Formation energy, volume per atom and shear modulus across crystals of two elements

This page collects the calculated formation energy, volume per atom and shear modulus of 19 crystals of two elements, obtained with PET-OMat-S in UPET 0.3.1.

```
crystal,structure,formation energy (eV/atom),volume per atom (Å³),shear modulus (GPa)
Sn9Pb,C2,0.0398,28.991,12.76
MgSb2,P2_1/m,-0.0649,27.311,13.35
PrY,R-3m,0.0019,34.112,17.96
LiAg2,P-3m1,-0.1276,16.886,18.76
LiAg2,CdI2 type,-0.1276,16.886,18.76
Pd5Pt,Pmmm,-0.0192,15.330,40.75
CuPd3,Cmmm,-0.0682,14.537,47.45
TaAl,P4/mmm,-0.2260,16.803,53.29
Si4Ge,C2/m,0.0087,20.985,57.17
Ta2B,Pbcn,-0.3236,14.899,57.47
TaZn2,Cmmm,-0.0456,15.647,78.88
Ni3Pd,R-3m,0.0642,12.086,80.00
AlW2,Fmmm,0.0122,15.780,88.42
Re3P,I-42m,-0.0118,14.215,88.71
FeNi3,Cu3Au type,-0.0855,11.007,95.16
WMo3,Cmme,-0.0012,15.889,118.29
Co2W,cubic Laves,0.0177,12.004,119.71
CrP,Pnma,-0.5646,12.186,127.66
RuB2,Fddd,-0.0996,8.977,178.71
```

Crystals with a higher shear modulus mostly have a smaller volume per atom. WMo3 goes against this: its shear modulus is higher than that of CuPd3 (118.29 GPa against 47.45 GPa), yet its volume per atom is larger (15.889 Å³ against 14.537 Å³).